Crystals that contain cobalt: degree of spin polarisation near the Fermi level, mean nearest-neighbour distance and net spin moment per atom

The following table gives calculated values of degree of spin polarisation near the Fermi level, mean nearest-neighbour distance and net spin moment per atom for 12 crystals that contain cobalt. All values were obtained with PBEsol in VASP.

```
crystal            degree of spin polarisation (%)  mean nearest-neighbour distance (Å)  net moment per atom (μB)
TaNbCo4 (F-43m)                                  6                               2.4790                     0.089
CoCu2 (fluorite)                                78                               2.3473                     0.531
Mn5Co4Ni (P4/mmm)                               64                               2.4416                     2.064
Ti2TaCo6 (C222)                                 71                               2.4218                     0.340
Fe3CoNi3 (Cm)                                   58                               2.4442                     1.574
ErCoAgB2 (I-4m2)                                65                               2.1693                     0.526
Co5Ni2Cu (P3m1)                                 66                               2.4257                     1.161
Co2NiRu (P3m1)                                  29                               2.4435                     0.778
Co2NiCu (Cmmm)                                  72                               2.4272                     0.950
FeCo8Ni (P3m1)                                  54                               2.4297                     1.536
Fe5Co4Ni (Cmmm)                                 71                               2.4152                     2.115
FeCoPb2O6 (Fm-3m)                               14                               2.0585                     0.549
```

Within this set, the largest net spin moment per atom belongs to Fe5Co4Ni (2.115 μB), while the smallest net spin moment per atom is found for TaNbCo4 (0.089 μB). No clear relation between the net spin moment per atom and the mean nearest-neighbour distance is evident in this table. Of the crystals in the table, 7 contain nickel. Their mean net spin moment per atom is 1.454 μB, while that of the remaining crystals is 0.407 μB.